For 10 crystals of space group Cm we tabulate the band gap and effective electron mass. These are computed results, obtained with PBE using VASP 6.6.1.

| crystal | band gap (eV) | electron mass (mₑ) |
|---|---|---|
| Y2AlBN4 | 1.802 | 0.36 |
| YSc2In2N5 | 1.229 | 0.46 |
| Al8In2As5P5 | 1.182 | 0.35 |
| ZnAlGa3CdO8 | 1.161 | 0.22 |
| Sc5GaN6 | 1.019 | 0.53 |
| Ge2SnTe2S | 0.603 | 0.23 |
| Ga4As3P | 0.456 | 0.03 |
| Ca2Mg4Bi3As | 0.453 | 0.05 |
| Al7InP4N4 | 0.351 | 0.22 |
| Al5AsP3N | 0.313 | 0.20 |

There is a tendency, rather than a strict rule, for a larger band gap to accompany a larger effective electron mass. Compare Y2AlBN4 with Sc5GaN6. The band gap is 1.802 eV for Y2AlBN4 and 1.019 eV for Sc5GaN6, so Y2AlBN4 has the larger band gap, but its effective electron mass is smaller: 0.36 mₑ against 0.53 mₑ. For the effective electron mass, the extremes are Sc5GaN6 (0.53 mₑ) and Ga4As3P (0.03 mₑ), the former being the largest and the latter the smallest.